Crystals that contain oxygen: density, maximum zone-centre phonon frequency without LO shift and minimum optical phonon frequency

For 19 crystals that contain oxygen I give here the density, maximum zone-centre phonon frequency without LO shift and minimum optical phonon frequency. The values come from my own calculations with PET-MAD-S 1.6+D3(BJ), run in UPET. Unlike the other columns, the mean atomic mass comes from the formula and not from any calculation.

```
crystal    structure  mean atomic mass (u)  density (g/cm³)  max. phonon at Γ, no LO shift (cm⁻¹)  min. optical phonon at Γ (cm⁻¹)
ZrHf3O8        P-42m                 62.89             9.44                                   734                             70.6
WMoO4             Cm                 57.30             8.24                                   747                            204.4
WMoO4          P-6m2                 57.30             8.20                                   786                             23.8
LiTaO3           R3c                 47.18             7.57                                   913                            145.6
Ba2TiPbO6      Fm-3m                 62.57             7.37                                   742                             79.0
LaGaO3          R-3c                 51.33             7.32                                   716                            -36.3
Zr3HfO8         Pmm2                 48.35             7.20                                   703                             77.6
LiTaO3           R-3                 47.18             7.19                                   777                            110.8
ScTaO4          P2/c                 48.32             6.96                                   810                            112.0
Zn2CdO3        I-4m2                 48.53             6.21                                   530                             77.9
AlInO3           R32                 37.96             6.03                                   694                            160.5
KTaO3            R-3                 53.61             5.95                                   787                             85.7
LaNbO4        I4_1/a                 49.30             5.86                                   762                             76.2
TaSbO5          I4mm                 54.67             4.99                                  1006                           -159.9
V2MoSiO10        P-4                 27.56             3.77                                  1031                            119.1
SnO2          P6_222                 50.24             3.73                                   924                           -108.1
Si2GeO6         C222                 24.98             2.87                                  1157                           -102.2
Si2N2O        Cmc2_1                 20.04             2.83                                  1061                            178.9
H25C23NO4        P-1                  7.16             1.28                                  3265                             39.3
```

Of the crystals listed, H25C23NO4 has the highest maximum zone-centre phonon frequency without LO shift, 3265 cm⁻¹, and Zn2CdO3 the lowest, 530 cm⁻¹. On the whole, the density is lower where the maximum zone-centre phonon frequency without LO shift is higher. The density of WMoO4 (P-6m2) is higher than that of AlInO3 (8.20 g/cm³ against 6.03 g/cm³), even though WMoO4 (P-6m2) has the higher maximum zone-centre phonon frequency without LO shift (786 cm⁻¹ against 694 cm⁻¹). The maximum zone-centre phonon frequency without LO shift hardly differs between LiTaO3 (R3c) (913 cm⁻¹) and SnO2 (924 cm⁻¹), yet the density does: 7.57 g/cm³ against 3.73 g/cm³. Where the table gives a phonon frequency below zero, I mean an imaginary frequency by it, and I read it as a sign that the structure is not stable in this form. Not all of these crystals need be possible to make, and calculations of this kind cannot settle the question. Some exist only on paper.